This table contains the band gap, surface energy relative to the bulk and H2 and ionisation energy of 9 films that contain silicon. All values were obtained from calculations with PBE in CP2K.

| crystal | crystal structure | film | band gap (eV) | surface energy against bulk and H2 (J/m²) | ionisation energy (eV) |
|---|---|---|---|---|---|
| SiGe2Sn(001) | C2/m | 14.2 Å, H-capped | 0.444 | 0.521 | 4.5 |
| SiGe2(100) | C2/m | 18.0 Å, H-capped | 0.695 | 0.255 | 4.4 |
| SiGe(11-20) | P-3m1 | 4.0 Å, H-capped | 2.727 | 0.219 | 5.5 |
| Si2Ge3Sn(010) | Imm2 | 12.1 Å, H-capped | 0.590 | 0.216 | 3.9 |
| Si4Ge(100) | C2/m | 16.9 Å, H-capped | 0.945 | 0.211 | 4.6 |
| Si2GeSn(11-20) | P3m1 | 6.2 Å, H-capped | 2.040 | 0.196 | 5.1 |
| Si3Ge(010) | Cc | 6.7 Å, H-capped | 0.690 | 0.103 | 4.4 |
| Si5Ge(010) | Imm2 | 5.8 Å, H-capped | 1.550 | 0.089 | 4.7 |
| SiC(10-10) | wurtzite | 10.7 Å, H-capped | 2.829 | -0.059 | 4.9 |

As a general tendency, rather than a rule, the crystals with a higher ionisation energy are also those with a larger band gap. SiGe2Sn(001) departs from this tendency: its ionisation energy is higher than that of SiGe2(100) (4.5 eV against 4.4 eV), yet its band gap is smaller (0.444 eV against 0.695 eV). The ionisation energy ranges from 3.9 eV for Si2Ge3Sn(010) to 5.5 eV for SiGe(11-20).